For 14 crystals that contain tellurium, the maximum zone-centre phonon frequency without LO shift, density and volume per atom were calculated with GPAW at the PBEsol level and are given in the table. Values of the mean atomic mass follow from the composition and were not obtained from the calculations.

```
crystal       structure  max. phonon at Γ, no LO shift (cm⁻¹)  density (g/cm³)  volume per atom (Å³)  mean atomic mass (u)
HgTe        zinc blende                                   110             7.90                 34.49                   164
TlBiTe2            R-3m                                   108             8.29                 33.49                   167
BaTe3           P-42_1m                                   146             6.54                 33.01                   130
KIn3P2Te2         P-4m2                                   305             4.43                 32.80                    88
InAuTe2            P3m1                                   171             7.19                 32.73                   142
Hg4Te3S            Pmm2                                   233             7.87                 32.11                   152
SnTe                R3m                                    32             6.62                 30.89                   123
Mg3Te2Se          I-4m2                                   294             3.66                 30.75                    68
Mg3Te2S           I-4m2                                   313             3.41                 29.23                    60
GeSnTeSe             Cm                                   160             6.31                 26.18                    99
Na2Li2TeSe          R3m                                   278             2.98                 24.74                    44
Zn3Te2S           I-4m2                                   267             5.41                 24.73                    81
Ge5Te4S              Cm                                   231             6.10                 24.65                    91
Zn2HgTeS2          P3m1                                   308             6.08                 23.80                    87
```

HgTe has the largest volume per atom (34.49 Å³) and Zn2HgTeS2 the smallest (23.80 Å³). There is a tendency for the mean atomic mass to be higher in crystals whose volume per atom is larger. The trend is broken by Mg3Te2Se and Ge5Te4S. With 30.75 Å³, Mg3Te2Se has a larger volume per atom than Ge5Te4S with 24.65 Å³, but the mean atomic mass of Mg3Te2Se (68 u) is lower than that of Ge5Te4S (91 u). KIn3P2Te2 and SnTe also deviate from the trend: KIn3P2Te2 has the larger volume per atom (32.80 Å³ against 30.89 Å³), but its mean atomic mass is lower (88 u against 123 u).